## Density and mean nearest-neighbour distance of crystals of space group P4/mmm

We calculated the density and mean nearest-neighbour distance of 10 crystals of space group P4/mmm with LDA, using VASP. The table collects the results. The mean atomic mass is read off the formula. It is not an output of the calculations.

| crystal | density (g/cm³) | mean atomic mass (u) | mean nearest-neighbour distance (Å) |
|---|---|---|---|
| V2NO | 6.50 | 33.0 | 2.03 |
| Sr2CrWO6 | 7.27 | 50.7 | 2.06 |
| SrCaNb2O6 | 5.43 | 41.0 | 2.15 |
| Sr3ZrHf2O9 | 6.98 | 57.0 | 2.20 |
| MgCdO2 | 6.24 | 42.2 | 2.24 |
| WMoS6 | 4.00 | 59.0 | 2.30 |
| Lu2YAlN | 8.24 | 96.0 | 2.48 |
| Zr2AsN | 7.13 | 67.8 | 2.51 |
| ZnIn2AgPt4 | 15.66 | 147.9 | 2.75 |
| PbSnS2 | 6.72 | 97.5 | 2.89 |

Crystals with a higher mean atomic mass mostly have a larger mean nearest-neighbour distance too. SrCaNb2O6 and Sr2CrWO6 are one counterexample. The mean atomic mass of Sr2CrWO6 (50.7 u) is higher than that of SrCaNb2O6 (41.0 u), but the mean nearest-neighbour distance of Sr2CrWO6 (2.06 Å) is smaller than that of SrCaNb2O6 (2.15 Å). The mean nearest-neighbour distance ranges from 2.03 Å for V2NO up to 2.89 Å for PbSnS2.

LDA tends to give slightly smaller volumes than measured. The densities are then slightly too high. A calculation of this kind does not settle whether each crystal can be made. Several may exist only on paper.